### Electron affinity, minimum direct gap and ionisation energy calculated for films with (010) faces

The following table contains calculated values of electron affinity, minimum direct gap and ionisation energy for 7 films with (010) faces. The calculations were carried out in VASP 6.6.1 with HSE03. Before these calculations, the crystal structures had been relaxed with r2SCAN.

| crystal | crystal structure | film | electron affinity (eV) | minimum direct gap (eV) | ionisation energy (eV) |
|---|---|---|---|---|---|
| Sc3AlN4(010) | C2/m | 7.7 Å | 2.4 | 1.45 | 3.8 |
| YScN2(010) | C2/m | 14.9 Å | 2.5 | 1.07 | 3.3 |
| Sc4AlN5(010) | Immm | 6.7 Å | 2.8 | 1.34 | 4.1 |
| AlGa2B3N6(010) | Cm | 4.3 Å | 3.9 | 1.66 | 5.5 |
| GaIn2Sb3(010) | Imm2 | 13.5 Å | 3.9 | 0.82 | 4.7 |
| Al2InSb3(010) | Imm2 | 20.0 Å | 4.0 | 1.53 | 5.0 |
| SiGeSnN4(010) | P2_1/m | 7.9 Å | 5.3 | 0.92 | 6.2 |

Of all crystals in the table, SiGeSnN4(010) has the highest ionisation energy, 6.2 eV, while YScN2(010) has the lowest ionisation energy, 3.3 eV. As a rule, crystals with a larger electron affinity are seen to have a higher ionisation energy as well, although there are exceptions. Not all crystals follow the trend, as YScN2(010) and Sc3AlN4(010) show. The electron affinity is larger for YScN2(010) (2.5 eV versus 2.4 eV), but the ionisation energy of YScN2(010), 3.3 eV, is lower than that of Sc3AlN4(010), 3.8 eV. If only the 3 crystals that contain scandium are considered, a mean ionisation energy of 3.7 eV is obtained, compared with 5.3 eV for the remaining crystals.